Each row of the table below is one of 10 selenium-doped crystals. The columns give the maximum gap near the Fermi level and distance to the site's neighbours, which we calculated with r2SCAN in VASP.

```json
[
  {"crystal": "ZnS", "crystal structure": "zinc blende", "defect": "Se-doped, cell of 32 atoms", "max. gap near the Fermi level (eV)": 2.6, "mean distance to neighbours (Å)": 2.428},
  {"crystal": "GaN", "crystal structure": "zinc blende", "defect": "Se-doped, cell of 32 atoms", "max. gap near the Fermi level (eV)": 1.6, "mean distance to neighbours (Å)": 2.369},
  {"crystal": "AlAgO2", "crystal structure": "P6_3/mmc", "defect": "Se-doped, cell of 32 atoms", "max. gap near the Fermi level (eV)": 1.6, "mean distance to neighbours (Å)": 2.370},
  {"crystal": "Ag3PS4", "crystal structure": "Pmn2_1", "defect": "Se-doped, cell of 32 atoms", "max. gap near the Fermi level (eV)": 1.5, "mean distance to neighbours (Å)": 2.211},
  {"crystal": "CaCd2P2", "crystal structure": "P-3m1", "defect": "Se-doped, cell of 30 atoms", "max. gap near the Fermi level (eV)": 1.2, "mean distance to neighbours (Å)": 2.963},
  {"crystal": "Ga5As4P", "crystal structure": "Cm", "defect": "Se-doped, cell of 50 atoms", "max. gap near the Fermi level (eV)": 1.1, "mean distance to neighbours (Å)": 2.558},
  {"crystal": "In4AsP3", "crystal structure": "P-43m", "defect": "Se-doped, cell of 32 atoms", "max. gap near the Fermi level (eV)": 0.7, "mean distance to neighbours (Å)": 2.732},
  {"crystal": "InCuO2", "crystal structure": "R-3m", "defect": "Se-doped, cell of 28 atoms", "max. gap near the Fermi level (eV)": 0.7, "mean distance to neighbours (Å)": 2.108},
  {"crystal": "Sc5AlN6", "crystal structure": "C2/m", "defect": "Se-doped, cell of 24 atoms", "max. gap near the Fermi level (eV)": 0.6, "mean distance to neighbours (Å)": 2.458},
  {"crystal": "B3SbAs2", "crystal structure": "P3m1", "defect": "Se-doped, cell of 24 atoms", "max. gap near the Fermi level (eV)": 0.5, "mean distance to neighbours (Å)": 2.196}
]
```

- Sorting the crystals by maximum gap near the Fermi level did not put the distance to the site's neighbours in any clear order.
- Among the crystals, 4 contain phosphorus. Their mean distance to the site's neighbours was 2.616 Å, while the others had a mean distance to the site's neighbours of 2.322 Å.
- The distance to the site's neighbours was largest for Se-doped CaCd2P2 at 2.963 Å and smallest for Se-doped InCuO2 at 2.108 Å.